The table lists the minimum direct gap, density and c/a ratio of 6 crystals that contain molybdenum, calculated with PBE+D3(BJ) in the unnamed code. Of the listed quantities, the mean atomic mass is the one that does not depend on the calculations, since the formula determines it.

\begin{tabular}{lrrrrr}
\hline
crystal & structure & minimum direct gap (eV) & density (g/cm³) & mean atomic mass (u) & c/a \\
\hline
MoS2 & 3R-MoS2 type & 1.77 & 5.15 & 53 & 5.71 \\
MoSe2 & 2H-MoS2 type & 1.46 & 7.12 & 85 & 3.88 \\
MoTe2 & P6\_3/mmc & 1.03 & 8.04 & 117 & 3.92 \\
MoTe2 & 2H-MoS2 type & 1.03 & 8.04 & 117 & 3.92 \\
MoS2 & P6\_3/mmc & 1.70 & 5.12 & 53 & 3.84 \\
MoS2 & 2H-MoS2 type & 1.70 & 5.12 & 53 & 3.84 \\
\hline
\end{tabular}

The minimum direct gap drops steadily down the group, as the series MoS2 (2H-MoS2 type) 1.70 eV, MoSe2 1.46 eV, MoTe2 (2H-MoS2 type) 1.03 eV shows. There is a general trend in the table. When the minimum direct gap is larger, the mean atomic mass is in most cases lower.